**Calculated transverse speed of sound and lattice parameter a for crystals with the fcc structure**

Below are 12 crystals with the fcc structure, each with its transverse speed of sound and lattice parameter a as calculated with PET-MAD-S 1.6 in UPET 0.3.1.

| crystal | transverse speed of sound (km/s) | a (Å) |
|---|---|---|
| Fe | 3.99 | 3.40 |
| Ru | 3.52 | 3.79 |
| Rh | 3.44 | 3.80 |
| Re | 3.03 | 3.89 |
| Cu | 2.19 | 3.58 |
| Ti | 2.12 | 4.14 |
| Y | 1.99 | 5.11 |
| Pd | 1.81 | 3.91 |
| Ag | 1.71 | 4.12 |
| Zr | 1.60 | 4.55 |
| Pt | 1.17 | 3.95 |
| Au | 1.10 | 4.15 |

Crystals with a larger lattice parameter a mostly have a lower transverse speed of sound. Compare Y and Pt. The lattice parameter a of Y is larger, 5.11 Å against 3.95 Å, but its transverse speed of sound is higher: 1.99 km/s against 1.17 km/s. Rh against Cu is another exception. Rh has the larger lattice parameter a, 3.80 Å against 3.58 Å, yet its transverse speed of sound is higher: 3.44 km/s against 2.19 km/s. Re and Pd have nearly the same lattice parameter a, 3.89 Å and 3.91 Å, but clearly different transverse speeds of sound: 3.03 km/s against 1.81 km/s. The transverse speed of sound ranges from 1.10 km/s for Au up to 3.99 km/s for Fe.